### Point defects in crystals that contain silicon: distance to the site's neighbours and change in volume per atom

The table lists distance to the site's neighbours and change in volume per atom for 10 point defects in crystals that contain silicon, calculated with optPBE-vdW in VASP.

\begin{tabular}{lrrrr}
\hline
crystal & crystal structure & defect & mean distance to neighbours (Å) & change in volume (\%) \\
\hline
PtSi & Pnma & Cd-doped, cell of 32 atoms & 2.8008 & 1.26 \\
HfNi2Si2 & I4/mmm & W-doped, cell of 45 atoms & 2.9630 & -0.94 \\
MgCu2SiS4 & Pmn2\_1 & Sb-doped, cell of 32 atoms & 2.5542 & 3.60 \\
SiS2 & CdI2 type & Fe-doped, cell of 27 atoms & 2.3170 & -0.62 \\
ZrCo2Si2 & I4/mmm & Na-doped, cell of 25 atoms & 3.0032 & 0.99 \\
Ir3Si & I4/mcm & 25\% Ge & 2.5808 & 1.05 \\
FeCo2Si & Heusler & Ge-doped, cell of 32 atoms & 2.4795 & 0.66 \\
SiO2 & I-42d & 12.5\% Fe & 1.7881 & 1.43 \\
Si3N4 & P31c & Mg-doped, cell of 28 atoms & 1.9792 & 3.20 \\
Si & Ia-3 & 6.25\% Bi & 2.7463 & 5.63 \\
\hline
\end{tabular}

In this table, the change in volume per atom and the distance to the site's neighbours are not related in any clear way. Of all entries, Na-doped ZrCo2Si2 has the largest distance to the site's neighbours (3.0032 Å) and SiO2 with 12.5% Fe the smallest distance to the site's neighbours (1.7881 Å).